Computed minimum optical phonon frequency and longitudinal speed of sound for crystals of space group Cmm2

For 18 crystals of space group Cmm2, the table reports the minimum optical phonon frequency and longitudinal speed of sound as calculated with PET-OMat-S in UPET 0.3.1.

```
crystal	min. optical phonon at Γ (cm⁻¹)	longitudinal speed of sound (km/s)
Mg3Zn3Cd2Te8	37	3.47
Mg3HgSe2S2	39	4.18
Nb5W3	30	4.74
ZrFe3Mo3Si6	94	6.83
ZrFe3Mo3Ge6	85	5.78
TaNbNiMo3	59	5.29
NbMo	61	5.54
TiTa2NbO8	78	6.85
ZrFe3Mo3Sn6	54	4.89
Ni3Rh5	116	5.74
TaW2Mo	89	4.94
TaNbW2	82	4.56
TaNb2VO8	88	6.74
TiIr2WO8	144	6.29
TaIr2RuO8	113	6.11
ZrHfTaNbO8	73	6.46
IrRuW2O8	153	6.18
TaAgW2	26	3.83
```

As a rule, the minimum optical phonon frequency is higher where the longitudinal speed of sound is higher, with some exceptions. One exception involves TiTa2NbO8 and Ni3Rh5. The longitudinal speed of sound of TiTa2NbO8 (6.85 km/s) exceeds that of Ni3Rh5 (5.74 km/s), while its minimum optical phonon frequency (78 cm⁻¹) is lower than that of Ni3Rh5 (116 cm⁻¹). The mean minimum optical phonon frequency is 137 cm⁻¹ for the 3 crystals that contain iridium and 67 cm⁻¹ for all other entries.